**The density, Drude plasma energy and product of resistivity and mean free path of crystals that contain silver from calculation**

The table lists the density, Drude plasma energy and product of resistivity and mean free path of 14 crystals that contain silver, calculated with r2SCAN in the unnamed code.

| crystal | structure | density (g/cm³) | Drude plasma energy (eV) | resistivity × mean free path (×10⁻¹⁶ Ω m²) |
|---|---|---|---|---|
| InAg2Au | P3m1 | 11.67 | 6.928 | 13.003 |
| In5Ag | P4/mmm | 7.76 | 9.385 | 7.990 |
| Ag3Pt | I4/mmm | 12.93 | 6.659 | 11.847 |
| AgRh3 | P4/mmm | 11.86 | 6.378 | 6.357 |
| Al2CuAg | Heusler | 6.37 | 7.312 | 9.442 |
| Al2Cu3Ag | P3m1 | 7.09 | 7.356 | 9.496 |
| In2AgAu2 | P-3m1 | 11.45 | 6.299 | 15.058 |
| AgPt | R-3m | 15.70 | 7.181 | 8.761 |
| CuAg3 | I4/mmm | 10.11 | 9.040 | 8.318 |
| AlAg5 | P-62m | 9.30 | 7.599 | 10.935 |
| AlAgSi | P4/nmm | 5.14 | 4.500 | 19.927 |
| Ag3Au | Cu3Au type | 12.49 | 8.475 | 9.787 |
| Ag2Au | Cmcm | 13.13 | 8.040 | 9.833 |
| Ag3Pd | I4/mmm | 10.76 | 7.443 | 10.498 |

Among these crystals, the density is highest for AgPt (15.70 g/cm³) and lowest for AlAgSi (5.14 g/cm³). Knowing the product of resistivity and mean free path of a crystal in this set says little about its density. Of the crystals listed, 4 contain aluminium. Their density averages 6.97 g/cm³, that of the others 11.79 g/cm³.